Films with (11-20) faces: band gap and ionisation energy

The table lists the band gap and ionisation energy of 10 films with (11-20) faces, calculated with HISS in the unnamed plane-wave code. All crystal structures had been relaxed with another method, r2SCAN, before these runs.

```
crystal            crystal structure   film  band gap (eV)  ionisation energy (eV)
GaInF6(11-20)                    R-3  7.8 Å          6.915                  12.203
Al3InBAs5(11-20)                 R3m  3.9 Å          2.350                   5.972
MnNiF6(11-20)                    R-3  4.9 Å          3.240                  10.897
Ga4BSb2As3(11-20)                R3m  6.0 Å          0.722                   5.435
MgZn2N2(11-20)                 P-3m1  6.6 Å          2.314                   5.300
ZnMoN2(11-20)               P6_3/mmc  5.8 Å          1.081                   4.431
CuSiAsS(11-20)                   R3m  7.5 Å          1.521                   6.098
Ca2SF2(11-20)                  P-3m1  9.7 Å          4.296                   5.495
PbTe(11-20)                NiAs type  9.0 Å          1.166                   4.966
Al3GaP2N2(11-20)                P3m1  7.0 Å          2.789                   6.064
```

Where the ionisation energy is higher, the band gap is usually larger too. CuSiAsS(11-20) and Ca2SF2(11-20) are an exception. With 6.098 eV against 5.495 eV, CuSiAsS(11-20) has the higher ionisation energy, yet its band gap of 1.521 eV is smaller than the 4.296 eV of Ca2SF2(11-20). Ga4BSb2As3(11-20) and PbTe(11-20) are another exception: Ga4BSb2As3(11-20) has the higher ionisation energy (5.435 eV against 4.966 eV), but its band gap is smaller (0.722 eV against 1.166 eV). Crystals that contain fluorine (3 in the table) average 9.532 eV in ionisation energy, the rest 5.467 eV. The highest ionisation energy belongs to GaInF6(11-20) at 12.203 eV, the lowest ionisation energy to ZnMoN2(11-20) at 4.431 eV. Ga4BSb2As3(11-20) (5.435 eV) and Ca2SF2(11-20) (5.495 eV) hardly differ in ionisation energy, but their band gap is 0.722 eV and 4.296 eV.